The following table reports calculated values of the volume per atom and density of states near the Fermi level for 11 crystals that contain carbon, obtained at the r2SCAN level in the unnamed plane-wave code. Only the mean atomic mass is independent of the calculations, being determined by the formula alone.

```json
[
  {"crystal": "Ti2MoCN2", "structure": "P3m1", "volume per atom (Å³)": 9.8, "mean atomic mass (u)": 39, "DOS within 0.2 eV of the Fermi level (states/eV per atom)": 0.452},
  {"crystal": "ZrV2CN2", "structure": "Imm2", "volume per atom (Å³)": 10.1, "mean atomic mass (u)": 39, "DOS within 0.2 eV of the Fermi level (states/eV per atom)": 0.570},
  {"crystal": "GeSn5C4", "structure": "R3m", "volume per atom (Å³)": 18.2, "mean atomic mass (u)": 71, "DOS within 0.2 eV of the Fermi level (states/eV per atom)": 0.115},
  {"crystal": "TaWC2", "structure": "P-6m2", "volume per atom (Å³)": 10.9, "mean atomic mass (u)": 97, "DOS within 0.2 eV of the Fermi level (states/eV per atom)": 0.406},
  {"crystal": "TiTa3C2", "structure": "P3m1", "volume per atom (Å³)": 13.6, "mean atomic mass (u)": 102, "DOS within 0.2 eV of the Fermi level (states/eV per atom)": 0.526},
  {"crystal": "GePb2C", "structure": "P-4m2", "volume per atom (Å³)": 25.0, "mean atomic mass (u)": 125, "DOS within 0.2 eV of the Fermi level (states/eV per atom)": 0.274},
  {"crystal": "Hf2TiCN2", "structure": "Imm2", "volume per atom (Å³)": 11.3, "mean atomic mass (u)": 74, "DOS within 0.2 eV of the Fermi level (states/eV per atom)": 0.306},
  {"crystal": "Si3C", "structure": "C2", "volume per atom (Å³)": 14.9, "mean atomic mass (u)": 24, "DOS within 0.2 eV of the Fermi level (states/eV per atom)": 0.239},
  {"crystal": "Ta2VC3", "structure": "Immm", "volume per atom (Å³)": 10.5, "mean atomic mass (u)": 75, "DOS within 0.2 eV of the Fermi level (states/eV per atom)": 0.420},
  {"crystal": "Ti3VCN3", "structure": "P4mm", "volume per atom (Å³)": 9.4, "mean atomic mass (u)": 31, "DOS within 0.2 eV of the Fermi level (states/eV per atom)": 0.480},
  {"crystal": "ZrTiC2", "structure": "I4_1/amd", "volume per atom (Å³)": 11.7, "mean atomic mass (u)": 41, "DOS within 0.2 eV of the Fermi level (states/eV per atom)": 0.131}
]
```

- In most of these crystals a larger volume per atom is matched by a lower density of states near the Fermi level, although this holds as a tendency rather than a rule.
- A counterexample is provided by TiTa3C2, whose volume per atom is larger than that of TaWC2 (13.6 Å³ against 10.9 Å³) while its density of states near the Fermi level is higher (0.526 states/eV per atom against 0.406 states/eV per atom).
- The comparison of ZrV2CN2 with Ti3VCN3 also breaks the pattern: with 10.1 Å³ against 9.4 Å³, ZrV2CN2 has the larger volume per atom of the two, while its density of states near the Fermi level (0.570 states/eV per atom) is higher than that of Ti3VCN3 (0.480 states/eV per atom).